Crystals that contain oxygen: Young's modulus, entropy at 298 K and minimum optical phonon frequency

This page collects 13 crystals that contain oxygen together with their Young's modulus, entropy at 298 K and minimum optical phonon frequency, which we calculated with PET-OMAD-S using UPET.

```
crystal    structure  Young's modulus (GPa)  entropy at 298 K (J/(K·mol of atoms))  min. optical phonon at Γ (cm⁻¹)
Al2O3           C2/m                    261                                     12                            192.1
Si2GeSnO8       Cmmm                    359                                     13                            146.7
GeO2            Pa-3                    379                                     14                            180.7
Rh2O3           R-3c                    267                                     15                            204.4
Si2SnPbO8       Cmmm                    272                                     16                             84.8
AlCuO2          R-3m                    201                                     17                            142.6
GeSnO4        I4_1/a                    145                                     18                            113.6
Ti2O3           R-3c                    148                                     18                            185.9
SnO2            Pa-3                    260                                     19                             96.5
KNbO2       P6_3/mmc                    219                                     20                             67.4
ZrSO           P2_13                    138                                     22                            132.1
Rb3VO8         I-42m                     39                                     28                             40.0
KTcO4         I4_1/a                     28                                     28                             61.2
```

Although the Young's modulus of Al2O3 (261 GPa) is almost equal to that of SnO2 (260 GPa), the two crystals differ markedly in entropy at 298 K: 12 J/(K·mol of atoms) against 19 J/(K·mol of atoms). Sorting the table by Young's modulus shows the entropy at 298 K mostly falling, so crystals with a higher Young's modulus usually have a lower entropy at 298 K. The tendency does not hold for KNbO2 and GeSnO4. Although the Young's modulus of KNbO2 is higher (219 GPa against 145 GPa), its entropy at 298 K is higher than that of GeSnO4 (20 J/(K·mol of atoms) against 18 J/(K·mol of atoms)). Averaged over the 3 crystals that contain germanium, the entropy at 298 K is 15 J/(K·mol of atoms), compared with 20 J/(K·mol of atoms) for the rest.